Computed substitution energy and distance to the site's neighbours for point defects in crystals that contain hafnium

Here we look at 13 point defects in crystals that contain hafnium. For each one, r2SCAN+rVV10 calculations in the unnamed code gave the substitution energy and distance to the site's neighbours shown in the table.

```
crystal     crystal structure                      defect  substitution energy (eV)  mean distance to neighbours (Å)
Ba3HfTi2O9               Pmm2  Sr-doped, cell of 30 atoms                      0.05                            2.852
Hf3N4                   I-43d  Ba-doped, cell of 28 atoms                      6.44                            2.646
Y4HfN5                   I4/m   P-doped, cell of 30 atoms                      2.41                            2.564
HfCu2Se3                 C2/m   P-doped, cell of 24 atoms                      0.97                            2.523
ZrHfC2                   R-3m  Ge-doped, cell of 64 atoms                      3.12                            2.494
ZrHf3S8                 P-3m1  Ta-doped, cell of 36 atoms                      2.40                            2.487
Hf2SnSe3S3               P3m1  Al-doped, cell of 36 atoms                     -0.58                            2.476
HfS2                CdI2 type  Cu-doped, cell of 27 atoms                      7.08                            2.452
ZrHf2Ta3N6               P3m1   O-doped, cell of 48 atoms                     -0.82                            2.274
HfTi7N4                  Amm2   S-doped, cell of 24 atoms                      1.83                            2.268
Ba2HfPbO6              P4/mmm   F-doped, cell of 40 atoms                     -0.85                            2.262
Hf3ZnN                   Cmcm   C-doped, cell of 30 atoms                      1.86                            2.255
SrHfO3                 I4/mcm  Bi-doped, cell of 40 atoms                      9.32                            2.177
```

Among these crystals, F-doped Ba2HfPbO6 has the lowest substitution energy (-0.85 eV) and Bi-doped SrHfO3 the highest (9.32 eV). Sorting by distance to the site's neighbours does not sort the crystals by substitution energy in any clear way, so the two seem unrelated in this table. Compare Al-doped Hf2SnSe3S3 and Cu-doped HfS2: the distance to the site's neighbours is almost equal (2.476 Å against 2.452 Å), while the substitution energy is -0.58 eV against 7.08 eV. These are neutral defects, and their energies refer to exchange of atoms with the pure elements.